With LDA in GPAW, the minimum direct gap and effective electron mass were calculated for 15 crystals that contain tin. The table collects the results. Before these calculations, the crystal structures had been relaxed with PBEsol. No calculation is needed for the mean atomic mass, which follows from the formula alone.

| crystal | structure | minimum direct gap (eV) | mean atomic mass (u) | electron mass (mₑ) |
|---|---|---|---|---|
| Tl2SnSe3 | P-1 | 0.63 | 127 | 0.25 |
| Ti4PdPt3Sn4 | P-43m | 0.75 | 113 | 1.39 |
| TiSnPb2S6 | Amm2 | 1.19 | 77 | 1.13 |
| BaSn2PbO6 | P4/mmm | 1.78 | 68 | 0.22 |
| BaSnO3 | cubic perovskite | 1.17 | 61 | 0.15 |
| SnO2 | C222_1 | 2.08 | 50 | 0.46 |
| GeSn3O8 | P2/m | 0.83 | 46 | 0.18 |
| SrCaSn2O6 | P4/mmm | 2.39 | 46 | 0.21 |
| SrCaSn2O6 | Fm-3m | 1.44 | 46 | 0.21 |
| GeSnO4 | Pmn2_1 | 0.92 | 43 | 0.19 |
| MgZnSnO4 | Imma | 0.89 | 39 | 0.22 |
| SiGeSn2O8 | Cmmm | 1.17 | 39 | 0.22 |
| SnSiO4 | P2_1 | 2.51 | 35 | 0.53 |
| Si2GeSnO8 | Pmmm | 2.04 | 31 | 0.30 |
| Si4GeSnO12 | C2 | 3.72 | 28 | 0.91 |

Of all entries, Ti4PdPt3Sn4 has the largest effective electron mass (1.39 mₑ) and BaSnO3 the smallest (0.15 mₑ). Sorting the entries by effective electron mass does not put them in any recognisable order of minimum direct gap. A mean effective electron mass of 0.32 mₑ is found for the 12 crystals that contain oxygen, and one of 0.92 mₑ for all others.